Computed Young's modulus, maximum zone-centre phonon frequency without LO shift, bulk modulus and minimum optical phonon frequency of crystals of space group C222

I ran MACE-MPA-0 calculations in MACE 0.3.16 for 14 crystals of space group C222, and the table gives the Young's modulus, maximum zone-centre phonon frequency without LO shift, bulk modulus and minimum optical phonon frequency that came out of them.

```
crystal      Young's modulus (GPa)  max. phonon at Γ, no LO shift (cm⁻¹)  bulk modulus (GPa)  min. optical phonon at Γ (cm⁻¹)
In8AgAu                         14                                132.20                  40                               29
NiPdSn8                         49                                159.98                  56                               41
CoNiSn8                         62                                182.23                  62                               42
Al8CoNiIr2                     128                                357.06                  76                               52
Ta4Al11Rh                      242                                376.44                 171                               57
Ta4Al11Ru                      227                                368.75                 173                               58
Al8Cu2PtRu                     138                                336.95                 139                               67
HfTaGe2O8                      144                                782.94                 137                               71
Ta2WMoSi8                      391                                370.79                 253                               95
Al3P2N                         114                                532.33                 106                              118
Ti2VSi4Ge2                     272                                369.03                 157                              139
Nb2MnSi6                       315                                436.55                 185                              144
Ti2NbSi4Ge2                    285                                358.07                 174                              145
Nb2MoSi6                       365                                396.18                 231                              167
```

Of all the crystals here, Ta2WMoSi8 has the highest Young's modulus (391 GPa), while In8AgAu has the lowest (14 GPa). A higher bulk modulus usually goes with a higher Young's modulus here.

The tendency does not hold for Ta4Al11Ru and Ti2VSi4Ge2. The bulk modulus of Ta4Al11Ru is 173 GPa and that of Ti2VSi4Ge2 is 157 GPa, but the Young's modulus of Ta4Al11Ru, 227 GPa, is lower than the 272 GPa of Ti2VSi4Ge2. The 5 crystals that contain silicon have a mean Young's modulus of 326 GPa, the others one of 124 GPa.